Calculations with PBE in SIESTA 5.4.2 gave the transverse speed of sound, band gap and Poisson's ratio listed here. The table holds 13 crystals of three elements. Unlike the other columns, the mean atomic mass is not computed. The formula gives it.

```
crystal     structure  transverse speed of sound (km/s)  band gap (eV)  mean atomic mass (u)  Poisson's ratio
La3AlP          Pm-3m                               2.5            0.0                 94.94            0.254
NaLuO2       I4_1/amd                               2.8            3.8                 57.49            0.263
Si4SnC5         I-4m2                               6.1            1.1                 29.11            0.178
ZnCdTe2        Pmc2_1                               1.7            1.0                108.25            0.330
TaNbN2          P-6m2                               4.5            0.0                 75.47            0.216
Sc3InN4         Pm-3m                               4.9            0.5                 38.21            0.217
KAuO2          P2_1/c                               2.0            0.8                 67.02            0.314
Li2IBr         P4/mmm                               2.0            4.5                 55.17            0.228
TiPdSi   half-Heusler                               3.1            0.7                 60.79            0.338
Sc3TlC          Pm-3m                               3.7            0.0                 70.25            0.169
HfSiS          P4/nmm                               3.4            0.0                 79.55            0.227
ZnAlPd   half-Heusler                               0.7            0.0                 66.26            0.486
ZnCdO2         P4/mmm                               2.9            0.0                 52.45            0.328
```

Poisson's ratio and transverse speed of sound tend to move in opposite directions. Where the Poisson's ratio is higher, the transverse speed of sound is usually lower. The tendency does not hold for TiPdSi and Li2IBr. The Poisson's ratio is 0.338 for TiPdSi and 0.228 for Li2IBr. The transverse speed of sound is 3.1 km/s for TiPdSi and 2.0 km/s for Li2IBr, so higher for TiPdSi.